Listed below are the calculated outward shift of the neighbours, defect formation energy, maximum shift of a host atom and density of states near the Fermi level of 6 point defects in crystals that contain platinum. All values come from r2SCAN+D3(BJ) calculations carried out in VASP 6.6.1.

```
crystal      crystal structure                                             defect  mean outward shift of neighbours (Å)  defect formation energy (eV)  max. shift of a host atom (Å)  DOS within 0.4 eV of the Fermi level (states/eV per atom)
PtPBr                     P3m1                        P vacancy, cell of 26 atoms                                  0.12                           2.4                          0.294                                                      0.335
Pt5Te2Se8                P-3m1  Se-on-Pt antisite (site 2 of 3), cell of 45 atoms                                  0.14                           1.9                          0.145                                                      0.275
ZrPtTeSe3                 P3m1                Zr-on-Pt antisite, cell of 24 atoms                                  0.17                          −1.8                          0.214                                                      0.200
PtTeSe                   P-3m1                       Se vacancy, cell of 23 atoms                                  0.12                           1.8                          0.258                                                      0.337
ZrPtSe2S2                 P3m1        Se vacancy (next to 3 Pt), cell of 23 atoms                                  0.02                           2.4                          0.048                                                      0.235
Zr2Pt3Se7S3               P3m1         Pt vacancy (site 1 of 3), cell of 44 atoms                                  0.11                           4.4                          0.238                                                      0.312
```

The maximum shift of a host atom ranges from 0.048 Å for the Se vacancy in ZrPtSe2S2 to 0.294 Å for the P vacancy in PtPBr. The maximum shift of a host atom broadly follows the density of states near the Fermi level: where the density of states near the Fermi level is higher, the maximum shift of a host atom is mostly larger too. The tendency does not hold for every pair. For the Se-on-Pt antisite in Pt5Te2Se8, the density of states near the Fermi level is higher than for the Zr-on-Pt antisite in ZrPtTeSe3 (0.275 states/eV per atom and 0.200 states/eV per atom), but the maximum shift of a host atom is smaller (0.145 Å and 0.214 Å).

Each defect is taken to be neutral, and its energy is referred to the pure elements as the source and sink of atoms.